# On the density and mean nearest-neighbour distance of crystals of space group P-6

Calculations with PBEsol in the unnamed code gave the density and mean nearest-neighbour distance of 7 crystals of space group P-6, which are collected in the table below. The column of mean atomic mass followed from the formula alone and was not part of the calculated results.

<table>
<tr><th>crystal</th><th>mean atomic mass (u)</th><th>density (g/cm³)</th><th>mean nearest-neighbour distance (Å)</th></tr>
<tr><td>TaWN2</td><td>98.2</td><td>14.8</td><td>2.0518</td></tr>
<tr><td>Ge3Sn3P5N3</td><td>55.1</td><td>4.7</td><td>2.1481</td></tr>
<tr><td>ZrTaC2</td><td>74.0</td><td>9.4</td><td>2.1564</td></tr>
<tr><td>V3Ga3As8</td><td>68.7</td><td>4.9</td><td>2.3924</td></tr>
<tr><td>Pt6Si2Ge</td><td>144.4</td><td>16.4</td><td>2.4572</td></tr>
<tr><td>Zr3Co3SiGe2</td><td>69.3</td><td>7.8</td><td>2.5155</td></tr>
<tr><td>Hf3AsPS3</td><td>92.2</td><td>8.0</td><td>2.5406</td></tr>
</table>

- The mean atomic mass and the density generally rose together: a higher mean atomic mass mostly went with a higher density.
- Compared with ZrTaC2, Hf3AsPS3 had a higher mean atomic mass, 92.2 u against 74.0 u, and yet a lower density, 8.0 g/cm³ against 9.4 g/cm³, contrary to the tendency.
- The heavier atoms of Hf3AsPS3 did not make it denser than ZrTaC2, because its volume per atom of 19.2 Å³ exceeded the 13.1 Å³ of ZrTaC2 by enough to outweigh the extra mass.

Not all of these crystals were necessarily accessible in practice. The calculations did not address this, and some structures were purely hypothetical.